# Table of mean nearest-neighbour distance, Debye temperature and shear modulus for crystals of space group R3m

The table below lists the mean nearest-neighbour distance, Debye temperature and shear modulus of 19 crystals of space group R3m, calculated with SevenNet-l3i5 in SevenNet.

```
crystal      mean nearest-neighbour distance (Å)  elastic Debye temperature (K)  shear modulus (GPa)
AlAgAu                                      2.66                         169.85                   18
GaIn3Sb2As2                                 2.69                         186.55                   17
AlTlSeS                                     2.68                         214.28                   21
MgPbSeS                                     2.78                         242.58                   26
TaNbW5Mo                                    2.74                         275.37                   70
Zn7SeS6                                     2.37                         316.79                   28
CoCu2Pt                                     2.56                         324.80                   64
GaInP2                                      2.43                         328.08                   35
ZrSnO3                                      2.10                         360.36                   40
Hf4CrCN4                                    2.22                         360.43                   71
TaNb5Fe7                                    2.58                         363.09                   64
Nb2Co7WMo3                                  2.48                         409.94                   87
SrTiO3                                      2.06                         419.52                   41
Hf4VCN4                                     2.22                         440.23                  108
ZrVWC2                                      2.14                         457.31                   94
NbSiC2                                      1.97                         536.40                   67
ScAl2Ga2N5                                  1.95                         575.27                   67
Mg3Al2O6                                    1.94                         627.42                   54
SiC                                         1.90                         947.10                  125
```

- Of the crystals listed, SiC has the highest Debye temperature, at 947.10 K, and AlAgAu has the lowest, at 169.85 K.
- There is a general tendency for the Debye temperature to be lower when the mean nearest-neighbour distance is larger.
- Compared with Zn7SeS6, TaNb5Fe7 has a larger mean nearest-neighbour distance (2.58 Å versus 2.37 Å) but a higher Debye temperature (363.09 K versus 316.79 K), contrary to the general pattern.
- Averaged over the 5 crystals that contain carbon, the Debye temperature is 548.29 K. The remaining crystals give a mean of 343.85 K.

Calculations of this kind do not show whether all of these crystals can be made, and some of them exist only on paper.